Band gap, effective hole mass and mean nearest-neighbour distance of crystals that contain arsenic, calculated values

I computed the band gap, effective hole mass and mean nearest-neighbour distance for 14 crystals that contain arsenic with r2SCAN, using VASP 6.6.1, and collect the results in the following table. The mean atomic mass is not a result of my calculations. It follows directly from the formula.

```
crystal	mean atomic mass (u)	band gap (eV)	hole mass (mₑ)	mean nearest-neighbour distance (Å)
Ga4In2Sb3AsP2 (P1)	84	0.5	0.088	2.4746
In2AsP (Ima2)	84	0.5	0.098	2.5822
Ga3SbAsP (Imm2)	73	0.7	0.119	2.4623
AlGaInAs3 (Imm2)	73	1.0	0.157	2.4927
ZnGeAsP (I2_12_12_1)	61	1.2	0.160	2.3751
Al5Ga2In3As10 (Pm)	68	1.0	0.192	2.4762
Al2Ga2SbAs2P (Ama2)	62	1.1	0.201	2.4497
AlGa2As2P (Cm)	58	1.8	0.209	2.3950
AlGaIn2AsP3 (Amm2)	62	1.2	0.217	2.4375
Al3SbAs2 (C222)	59	1.3	0.261	2.5044
Al2In2AsP3 (Amm2)	56	1.7	0.265	2.4369
Al2GaAsP2 (Cm)	43	1.8	0.287	2.3804
Al8In2Sb4AsP5 (Cm)	58	0.8	0.299	2.4597
Sc2AgAsSe2 (I-4m2)	72	1.3	0.965	2.6019
```

Crystals with a larger mean nearest-neighbour distance mostly have a higher mean atomic mass as well. I note an exception in Al3SbAs2 and Ga3SbAsP: Al3SbAs2 has the larger mean nearest-neighbour distance (2.5044 Å, against 2.4623 Å for Ga3SbAsP), while its mean atomic mass of 59 u is lower than the 73 u of Ga3SbAsP. Among these crystals, the mean nearest-neighbour distance of Sc2AgAsSe2 is largest, at 2.6019 Å, while that of ZnGeAsP is smallest, at 2.3751 Å.